Lithium interstitials: maximum shift of a host atom, maximum gap near the Fermi level and defect formation energy

We calculated maximum shift of a host atom, maximum gap near the Fermi level and defect formation energy for 13 lithium interstitials with r2SCAN+rVV10, using the unnamed plane-wave code, and put the results in the table below.

| crystal | crystal structure | defect | max. shift of a host atom (Å) | max. gap near the Fermi level (eV) | defect formation energy (eV) |
|---|---|---|---|---|---|
| LiAsSe2 | C2/m | Li interstitial, cell of 33 atoms | 0.31 | 0.218 | -1.22 |
| Ga3In2N5 | R3m | Li interstitial, cell of 31 atoms | 0.12 | 0.642 | 0.55 |
| SnS | Pnma | Li interstitial, cell of 33 atoms | 0.49 | 0.885 | -0.13 |
| Sc2InN3 | P-3m1 | Li interstitial, cell of 49 atoms | 0.30 | 1.079 | 2.62 |
| MnNiHO3 | Cmc2_1 | Li interstitial, cell of 25 atoms | 0.25 | 1.179 | -0.28 |
| Sc3Al3GaIn4BN12 | P3 | Li interstitial, cell of 25 atoms | 0.23 | 1.257 | 1.18 |
| In2O3 | Pbcn | Li interstitial, cell of 41 atoms | 0.41 | 1.532 | 0.38 |
| Na7Al3O8 | P-1 | Li interstitial, cell of 37 atoms | 1.44 | 3.550 | 1.31 |
| ZrO2 | P4_2/nmc | Li interstitial, cell of 25 atoms | 0.25 | 4.351 | 1.89 |
| ZrHfGe2O8 | I-4 | Li interstitial, cell of 25 atoms | 0.18 | 4.791 | 1.70 |
| Si3N4 | P6_3/m | Li interstitial, cell of 43 atoms | 0.06 | 4.878 | 2.52 |
| MgO | rock salt | Li interstitial, cell of 55 atoms | 0.23 | 5.714 | 5.93 |
| KMgF3 | cubic perovskite | Li interstitial, cell of 41 atoms | 0.35 | 8.242 | 3.86 |

Roughly speaking, crystals with a higher defect formation energy tend to have a larger maximum gap near the Fermi level too. It doesn't hold for the Li interstitial in Sc2InN3 compared with the Li interstitial in Na7Al3O8. Its defect formation energy is higher (2.62 eV against 1.31 eV), yet its maximum gap near the Fermi level, at 1.079 eV, is smaller than that of the Li interstitial in Na7Al3O8, at 3.550 eV. Of all the crystals listed, the Li interstitial in KMgF3 comes out with the largest maximum gap near the Fermi level, 8.242 eV, while the Li interstitial in LiAsSe2 has the smallest, 0.218 eV. The defects here are neutral, and their energies are for atoms exchanged with the pure elements.